The following table covers 11 point defects in crystals that contain tellurium and gives their maximum gap near the Fermi level, maximum shift of a host atom, defect formation energy and outward shift of the neighbours as calculated with r2SCAN+D3(BJ) in the unnamed plane-wave code.

| crystal | crystal structure | defect | max. gap near the Fermi level (eV) | max. shift of a host atom (Å) | defect formation energy (eV) | mean outward shift of neighbours (Å) |
|---|---|---|---|---|---|---|
| TeSe | P2 | Se-on-Te antisite (next to 1 Se and 1 Te), cell of 24 atoms | 0.32 | 0.09 | −0.019 | −0.075 |
| BiSb5Te9 | Cm | Sb-on-Te antisite (site 9 of 9), cell of 30 atoms | 0.36 | 0.13 | 0.858 | −0.080 |
| Ga2In2TeSe3 | R3m | Te-on-Se antisite (site 3 of 3), cell of 32 atoms | 0.48 | 0.07 | 0.376 | 0.073 |
| BiSb3Te5Se | R3m | Sb-on-Te antisite (site 3 of 5), cell of 30 atoms | 0.52 | 0.18 | 0.873 | −0.090 |
| Al4TeSeS2 | P3m1 | S vacancy (site 2 of 2), cell of 71 atoms | 0.52 | 0.17 | 4.498 | −0.163 |
| Bi3SbTe6 | Pm | Sb-on-Te antisite (site 3 of 6), cell of 30 atoms | 0.52 | 0.18 | 0.928 | −0.146 |
| BiSb3Te6 | Cm | Te vacancy (site 2 of 6), cell of 29 atoms | 0.53 | 0.58 | 1.601 | −0.172 |
| ZnHg2Te3 | C2 | Hg vacancy, −2% biaxial strain in the (100) plane, cell of 23 atoms | 0.60 | 0.56 | 1.300 | −0.192 |
| Mo4TeSe4S3 | Pm | Te-on-Se antisite (site 1 of 4), cell of 24 atoms | 0.70 | 0.05 | 0.908 | 0.036 |
| Mo3TeSeS4 | Cm | Se-on-S antisite (site 2 of 4), cell of 27 atoms | 0.92 | 0.04 | 0.461 | 0.013 |
| ThTe2I2 | C2/m | Th vacancy, cell of 29 atoms | 0.98 | 1.72 | 7.005 | −0.205 |

The outward shift of the neighbours and the maximum shift of a host atom mostly move in opposite directions across the table. The trend fails for the Te-on-Se antisite in Ga2In2TeSe3 against the Se-on-S antisite in Mo3TeSeS4: the Te-on-Se antisite in Ga2In2TeSe3 leads in outward shift of the neighbours (0.073 Å against 0.013 Å), but its maximum shift of a host atom is larger (0.07 Å against 0.04 Å).